Lattice parameter a and density for crystals of space group P-43m that contain tellurium

This table holds 6 crystals of space group P-43m that contain tellurium. Its columns give the lattice parameter a and density. All values came from PBE calculations in VASP 6.6.1.

| crystal | a (Å) | density (g/cm³) |
|---|---|---|
| Tl4Te | 5.94 | 7.497 |
| CdTe4 | 5.54 | 6.087 |
| Zn3BeTe4 | 6.06 | 5.345 |
| SiTe7 | 6.96 | 4.537 |
| Mg3CdTe4 | 6.54 | 4.139 |
| Mg3BeTe4 | 6.30 | 3.926 |

A larger lattice parameter a generally went with a lower density. This was a tendency, not a strict rule. The tendency failed for SiTe7 and Mg3BeTe4. SiTe7 had a larger lattice parameter a (6.96 Å against 6.30 Å). But its density of 4.537 g/cm³ was higher than the 3.926 g/cm³ of Mg3BeTe4. The lattice parameter a ranged from 5.54 Å for CdTe4 to 6.96 Å for SiTe7.